For 16 films that contain selenium, the minimum direct gap and ionisation energy were calculated with LDA in SIESTA, and the table gathers the results. These calculations start from structures that had already been relaxed with PBE.

| crystal | crystal structure | film | minimum direct gap (eV) | ionisation energy (eV) |
|---|---|---|---|---|
| ZrCdSeC(11-20) | P3m1 | 8.0 Å | 1.073 | 4.683 |
| SnPbSeS(11-20) | R3m | 8.5 Å | 1.123 | 4.680 |
| ZnHg2Te2Se(100) | I-4m2 | 9.0 Å | 0.846 | 5.378 |
| Ge4Se5S3(100) | C2 | 5.1 Å | 0.757 | 5.527 |
| Zn3Se2S(11-20) | P3m1 | 8.0 Å | 2.130 | 6.145 |
| Ga2Se3(010) | Cc | 12.0 Å | 1.152 | 5.563 |
| SnPbTeSe(11-20) | R3m | 4.5 Å | 1.278 | 4.860 |
| AlInCu2Se4(11-20) | P-3m1 | 7.9 Å | 1.615 | 5.771 |
| GaCuSe2(110) | I-42d | 4.0 Å | 1.913 | 5.876 |
| Zn4CdSe5(100) | I-4m2 | 4.1 Å | 2.346 | 5.886 |
| Pb2SeS(11-20) | R-3m | 8.6 Å | 1.252 | 4.822 |
| Zn4SeS3(010) | Cm | 5.9 Å | 2.470 | 6.216 |
| ZnSe(10-10) | wurtzite | 10.5 Å | 1.732 | 5.890 |
| Y2Al2SeO5(11-20) | – | 11 Å, Se at the surface | 2.566 | 7.066 |
| K2Au2GeSe4(010) | Fddd | 7.0 Å | 1.918 | 5.308 |
| Li3PSe2S2(100) | P-42_1m | 12.3 Å | 1.966 | 5.900 |

Ge4Se5S3(100) has the smallest minimum direct gap in the set, 0.757 eV, while that of Y2Al2SeO5(11-20) is the largest, at 2.566 eV. Where the ionisation energy is higher, the minimum direct gap is usually larger too.

One pair that goes against it is Ge4Se5S3(100) and Pb2SeS(11-20). Although Ge4Se5S3(100) has the higher ionisation energy, 5.527 eV compared with 4.822 eV, its minimum direct gap of 0.757 eV is smaller than the 1.252 eV of Pb2SeS(11-20). Compare ZnHg2Te2Se(100) and K2Au2GeSe4(010): nearly equal in ionisation energy (5.378 eV and 5.308 eV), they differ clearly in minimum direct gap (0.846 eV and 1.918 eV). Among the 3 crystals that contain lead, the mean minimum direct gap is 1.218 eV, compared with 1.730 eV among the others.